Calculated heat capacity at 300 K, c-axis lattice thermal conductivity at 300 K and Grüneisen parameter of crystals of space group P6_3/mmc

The following table collects calculated values of the heat capacity at 300 K, c-axis lattice thermal conductivity at 300 K and Grüneisen parameter for 10 crystals of space group P6_3/mmc. Each value was obtained with PBEsol, as implemented in VASP 6.6.1.

```
crystal  isobaric heat capacity at 300 K (J/(K·mol of atoms))  c-axis lattice thermal conductivity at 300 K (W/(m K))  Grüneisen parameter at 300 K
C                                                        6.33                                                 1720.85                           0.7
Ge                                                      23.20                                                   40.09                           0.7
InCuO2                                                  20.22                                                   33.54                           0.6
CoAgO2                                                  18.77                                                   28.73                           1.3
InAgO2                                                  20.76                                                   22.10                           1.0
CaSe                                                    24.00                                                   19.15                           1.0
NaNbO2                                                  19.45                                                    8.93                           1.5
NaNbS2                                                  22.21                                                    4.38                           1.3
NaNbSe2                                                 23.61                                                    3.93                           1.3
KZnAs                                                   24.51                                                    1.13                           1.2
```

The c-axis lattice thermal conductivity at 300 K ranges from 1.13 W/(m K) for KZnAs to 1720.85 W/(m K) for C. The Grüneisen parameter and the c-axis lattice thermal conductivity at 300 K tend to move in opposite directions. The tendency does not hold for NaNbO2 and KZnAs: NaNbO2 has the larger Grüneisen parameter, 1.5 against 1.2, but a higher c-axis lattice thermal conductivity at 300 K, 8.93 W/(m K) against 1.13 W/(m K). In the sequence NaNbO2 8.93 W/(m K), NaNbS2 4.38 W/(m K), NaNbSe2 3.93 W/(m K), each replacement down the group lowers the c-axis lattice thermal conductivity at 300 K.